Crystals that contain magnesium, computed band gap and effective hole mass

The table lists the band gap and effective hole mass of 10 crystals that contain magnesium, calculated with LDA in FLEUR. Before these calculations, each structure was relaxed with PBE.

| crystal | band gap (eV) | hole mass (mₑ) |
|---|---|---|
| Mg2GeO4 (P-3m1) | 3.205 | 4.60 |
| MgZnSn2O6 (R3) | 1.727 | 2.24 |
| MgO (wurtzite) | 3.301 | 0.97 |
| MgO (rock salt) | 4.413 | 0.84 |
| Mg3HgS4 (P3m1) | 1.074 | 0.43 |
| Mg3Te2Se (P3m1) | 1.615 | 0.43 |
| Mg2PI (P3m1) | 1.859 | 0.39 |
| MgZnPbS3 (Imm2) | 0.555 | 0.32 |
| MgZnSe2 (P3m1) | 1.312 | 0.31 |
| MgZnTe2 (P-4m2) | 1.270 | 0.26 |

Mg2GeO4 has the largest effective hole mass in the table (4.60 mₑ), and MgZnTe2 has the smallest effective hole mass (0.26 mₑ). Where the effective hole mass is larger, the band gap is usually larger too. Mg2GeO4 has a larger effective hole mass than MgO (rock salt) (4.60 mₑ against 0.84 mₑ). Its band gap is nevertheless smaller: 3.205 eV against 4.413 eV. Of the listed crystals, 4 contain oxygen. Their mean effective hole mass is 2.16 mₑ, against 0.36 mₑ for the remainder.